# Density and maximum zone-centre phonon frequency without LO shift calculated for crystals of space group F-43m

The following table contains density and maximum zone-centre phonon frequency without LO shift for 15 crystals of space group F-43m. The values were calculated with LAMMPS at the rigid-ion Morse level.

| crystal | density (g/cm³) | max. phonon at Γ, no LO shift (cm⁻¹) |
|---|---|---|
| SiGeO4 | 2.42 | 1112 |
| ZrSiO4 | 2.08 | 1073 |
| TiGeO4 | 2.32 | 1039 |
| SnSiO4 | 2.59 | 1030 |
| GeSnO4 | 2.86 | 1013 |
| MgZnAl4O8 | 4.13 | 951 |
| MgAl4CoO8 | 4.04 | 940 |
| Mg4ZrSnO8 | 4.32 | 921 |
| BaCaZrTiO6 | 5.19 | 919 |
| BaSrZrGeO6 | 6.21 | 909 |
| Mg4SiGeO8 | 3.85 | 895 |
| TiNi4SiO8 | 5.17 | 881 |
| TiNi4SnO8 | 5.72 | 867 |
| TiNi4GeO8 | 5.54 | 865 |
| MgCr4NiO8 | 4.72 | 839 |

The maximum zone-centre phonon frequency without LO shift is mostly lower where the density is higher. An exception is formed by BaSrZrGeO6 and MgCr4NiO8: the density of BaSrZrGeO6 (6.21 g/cm³) is higher than that of MgCr4NiO8 (4.72 g/cm³), yet its maximum zone-centre phonon frequency without LO shift (909 cm⁻¹) is higher than that of MgCr4NiO8 (839 cm⁻¹). A further exception is given by Mg4ZrSnO8 and Mg4SiGeO8. The density of Mg4ZrSnO8 (4.32 g/cm³) is higher than that of Mg4SiGeO8 (3.85 g/cm³), yet the maximum zone-centre phonon frequency without LO shift of Mg4ZrSnO8 (921 cm⁻¹) is higher than that of Mg4SiGeO8 (895 cm⁻¹). Among the crystals listed, SiGeO4 has the highest maximum zone-centre phonon frequency without LO shift, at 1112 cm⁻¹, and MgCr4NiO8 the lowest, at 839 cm⁻¹.